Calculated values (PBEsol, VASP 6.6.1) of the defect formation energy and maximum shift of a host atom for 19 oxygen interstitials in crystals that contain nitrogen follow.

| crystal | crystal structure | defect | defect formation energy (eV) | max. shift of a host atom (Å) |
|---|---|---|---|---|
| Al2PN | P3m1 | O interstitial, −2% biaxial strain in the (0001) plane, cell of 37 atoms | -2.09 | 0.58 |
| Ba2ZnN2 | I4/mmm | O interstitial, cell of 26 atoms | -1.56 | 0.24 |
| AlGa2PN2 | P3m1 | O interstitial, cell of 37 atoms | -1.49 | 0.52 |
| TaNbN | P31m | O interstitial, cell of 28 atoms | -1.38 | 0.07 |
| Ge3Sn3N8 | R3 | O interstitial, cell of 29 atoms | -0.66 | 0.58 |
| MgGeN2 | P3m1 | O interstitial, +1.6% biaxial strain in the (0001) plane, cell of 37 atoms | -0.40 | 0.60 |
| ZrN | rock salt | O interstitial, cell of 33 atoms | -0.19 | 0.28 |
| AlBN2 | P3m1 | O interstitial, −1.6% biaxial strain in the (0001) plane, cell of 37 atoms | -0.14 | 0.61 |
| HfNbN2 | P-6m2 | O interstitial, cell of 37 atoms | -0.05 | 0.22 |
| ZrTiN2 | P-6m2 | O interstitial, cell of 37 atoms | 0.14 | 0.27 |
| InN | rock salt | O interstitial, cell of 33 atoms | 0.27 | 0.68 |
| ScInN2 | P3m1 | O interstitial, cell of 37 atoms | 0.37 | 0.67 |
| Hf4C3N | Pm-3m | O interstitial, cell of 33 atoms | 0.65 | 0.29 |
| HfTi3N4 | Pm-3m | O interstitial, cell of 33 atoms | 1.20 | 0.51 |
| AlGa2N3 | Imm2 | O interstitial, cell of 31 atoms | 1.23 | 0.61 |
| Al5GaN6 | P3m1 | O interstitial, cell of 49 atoms | 1.23 | 0.55 |
| Ti7WN8 | P-3m1 | O interstitial, cell of 33 atoms | 1.35 | 0.76 |
| Ni2HN | P-4m2 | O interstitial, cell of 33 atoms | 3.10 | 0.27 |
| WN | WC type | O interstitial, cell of 37 atoms | 3.49 | 0.53 |

Of all entries, the O interstitial in Ti7WN8 has the largest maximum shift of a host atom, at 0.76 Å, and the O interstitial in TaNbN the smallest, at 0.07 Å. Sorting by defect formation energy gives no recognisable order in maximum shift of a host atom. Defect energies: neutral defects, with atoms exchanged with the pure elements.